## Band gap and effective hole mass for crystals of three elements

Below are the band gap and effective hole mass of 13 crystals of three elements. These were computed, not measured. We used LAK as run in VASP 6.6.1. Before these calculations, the structures were relaxed with PBEsol. The mean atomic mass was not a result of the calculations. It followed from the formula.

| crystal | structure | band gap (eV) | mean atomic mass (u) | hole mass (mₑ) |
|---|---|---|---|---|
| InTl2I3 | Cmmm | 1.28 | 150.71 | 0.401 |
| TiNiSn | half-Heusler | 0.61 | 75.09 | 0.843 |
| AuReO4 | I4_1/a | 1.18 | 74.53 | 1.688 |
| NaBiS2 | Cmmm | 1.57 | 74.02 | 0.973 |
| Ta3VO10 | Pm | 1.86 | 53.84 | 3.042 |
| Ca6As3P | R-3m | 1.37 | 49.62 | 0.818 |
| YScN2 | P4/mmm | 0.59 | 40.47 | 0.379 |
| Sc3InN4 | R-3m | 1.27 | 38.21 | 0.422 |
| SrTiO3 | I4/m | 3.30 | 36.70 | 2.219 |
| InNO3 | R3m | 2.26 | 35.36 | 1.481 |
| SnSiO4 | P2 | 2.95 | 35.13 | 6.088 |
| Ti3SiO8 | P2/m | 2.10 | 24.97 | 1.962 |
| LiCO2 | P2_1/c | 3.84 | 12.74 | 1.760 |

Of all the crystals, SnSiO4 reached the largest effective hole mass: 6.088 mₑ. YScN2 had the smallest effective hole mass: 0.379 mₑ. Effective hole mass and band gap tended to rise together. A larger effective hole mass usually came with a larger band gap. An exception appeared with TiNiSn. Its effective hole mass of 0.843 mₑ exceeded the 0.401 mₑ of InTl2I3. Its band gap of 0.61 eV was nonetheless smaller than that of InTl2I3, which was 1.28 eV. The same happened with AuReO4 and Ca6As3P. AuReO4 had a larger effective hole mass (1.688 mₑ for AuReO4, 0.818 mₑ for Ca6As3P). But its band gap was smaller, at 1.18 eV compared with 1.37 eV. The 7 crystals that contain oxygen had a mean effective hole mass of 2.606 mₑ. The others averaged 0.639 mₑ.